# On the density of states near the Fermi level and Fermi velocity of crystals of space group R-3m

The table below collects the density of states near the Fermi level and Fermi velocity of 10 crystals of space group R-3m, all of them calculated with RPBE in Quantum ESPRESSO 7.5. Before these calculations were made, the structures had been relaxed with a different method, PBEsol.

```
crystal,DOS within 0.2 eV of the Fermi level (states/eV per atom),mean Fermi velocity (×10⁵ m/s)
CuAuO2,0.48,3.29
YHf2,1.18,2.97
LiTiS2,0.55,3.40
TaMoC2,0.44,5.84
TiTaSi2,0.59,4.11
NaVSe2,1.08,0.90
VMoC2,0.56,5.11
ZrMoN2,0.54,4.77
Lu2Y,1.48,2.65
NaVS2,1.04,0.78
```

Among these crystals the Fermi velocity is highest for TaMoC2, at 5.84 ×10⁵ m/s, and lowest for NaVS2, at 0.78 ×10⁵ m/s. The Fermi velocity broadly moves against the density of states near the Fermi level, so that crystals whose density of states near the Fermi level is higher tend to have a Fermi velocity that is lower.

Compare VMoC2 and CuAuO2. Although the density of states near the Fermi level of VMoC2 is higher (0.56 states/eV per atom against 0.48 states/eV per atom), its Fermi velocity (5.11 ×10⁵ m/s) is higher than the 3.29 ×10⁵ m/s of CuAuO2. The tendency is broken as well by YHf2 and NaVS2. Of the two, YHf2 has the higher density of states near the Fermi level (1.18 states/eV per atom against 1.04 states/eV per atom), whereas its Fermi velocity is higher: 2.97 ×10⁵ m/s for YHf2 and 0.78 ×10⁵ m/s for NaVS2. The 3 crystals that contain molybdenum have a mean Fermi velocity of 5.24 ×10⁵ m/s, whereas the others average 2.59 ×10⁵ m/s.